Computed defect formation energy and maximum shift of a host atom of selected point defects in crystals that contain aluminium

Below are the defect formation energy and maximum shift of a host atom of 13 point defects in crystals that contain aluminium. They were calculated, not measured. The method was SevenNet-l3i5+D3(BJ), and the program was SevenNet.

| crystal | crystal structure | defect | defect formation energy (eV) | max. shift of a host atom (Å) |
|---|---|---|---|---|
| Al2SbAs | R3m | Li interstitial, cell of 29 atoms | −0.223 | 0.1 |
| Al2Ga5InN8 | I-4m2 | Li interstitial, cell of 33 atoms | 0.914 | 0.1 |
| AlN | wurtzite | Li interstitial, cell of 37 atoms | 1.844 | 0.1 |
| AlIn5N6 | P3m1 | N vacancy (site 1 of 6), cell of 35 atoms | 1.839 | 0.2 |
| ScAl2N3 | Cm | Al-on-Sc antisite (site 2 of 2), cell of 36 atoms | 0.095 | 0.2 |
| Al2S3 | R-3c | Al interstitial, cell of 31 atoms | 1.626 | 0.3 |
| Al2InN3 | Cm | Al vacancy (site 2 of 4), cell of 35 atoms | 9.650 | 0.3 |
| Sc2Al3InN6 | Cm | N vacancy (next to 2 Al, 2 In and 2 Sc), cell of 35 atoms | 2.567 | 0.4 |
| Ba2TaAlO6 | P4/mmm | Ta vacancy, cell of 39 atoms | 14.470 | 0.4 |
| Al4CdP4Se | R3m | P vacancy (site 2 of 4), cell of 39 atoms | 4.191 | 0.5 |
| AlHO2 | Cmc2_1 | H vacancy, +0.8% biaxial strain in the (010) plane, cell of 31 atoms | 2.711 | 0.6 |
| ScAlIn2O6 | Cm | In interstitial, cell of 31 atoms | 2.322 | 1.0 |
| GaAlN2 | Cm | Al interstitial, cell of 37 atoms | 6.124 | 1.3 |

Where the maximum shift of a host atom is larger, the defect formation energy is mostly higher too. An exception appears with the In interstitial in ScAlIn2O6 and the Al vacancy in Al2InN3. With 1.0 Å, the In interstitial in ScAlIn2O6 has the larger maximum shift of a host atom, while the Al vacancy in Al2InN3 has 0.3 Å. The defect formation energy of the In interstitial in ScAlIn2O6, 2.322 eV, is lower than the 9.650 eV of the Al vacancy in Al2InN3. The 3 crystals that contain oxygen have a mean maximum shift of a host atom of 0.7 Å. The others have a mean of 0.4 Å.

Defect charge: neutral. Reference for exchanged atoms: the pure elements.